Tabulated are calculated maximum atomic spin moment, formation energy and volume per atom (PBE+U, VASP 6.6.1) for 11 crystals of space group C2.

\begin{tabular}{lrrr}
\hline
crystal & max. spin moment of an atom (μB) & formation energy (eV/atom) & volume per atom (Å³) \\
\hline
Ba4Fe6WO16 & 4.19 & -2.291 & 19.58 \\
MgV2CoO7 & 2.67 & -2.347 & 13.97 \\
Cd3Ni9O16 & 1.79 & -1.075 & 11.15 \\
Zn2CrP2O9 & 2.23 & -2.285 & 13.38 \\
Li5V5Fe2O12 & 3.71 & -2.292 & 9.53 \\
Na5Cr5Fe2O12 & 3.72 & -2.011 & 10.63 \\
NaCoP2O7 & 3.15 & -2.340 & 11.24 \\
V4CoNiO12 & 2.72 & -2.119 & 13.98 \\
ZnFeS3O8 & 3.76 & -1.601 & 15.74 \\
SrCrAgF7 & 2.90 & -2.883 & 14.92 \\
CrCuP2O7 & 3.13 & -2.305 & 11.17 \\
\hline
\end{tabular}

- Among these crystals, Cd3Ni9O16 shows the highest formation energy and SrCrAgF7 the lowest, with -1.075 eV/atom and -2.883 eV/atom.
- No clear trend links the formation energy to the volume per atom for these crystals.
- The formation energy barely separates Ba4Fe6WO16 (-2.291 eV/atom) from Li5V5Fe2O12 (-2.292 eV/atom), whereas the volume per atom does: 19.58 Å³ against 9.53 Å³.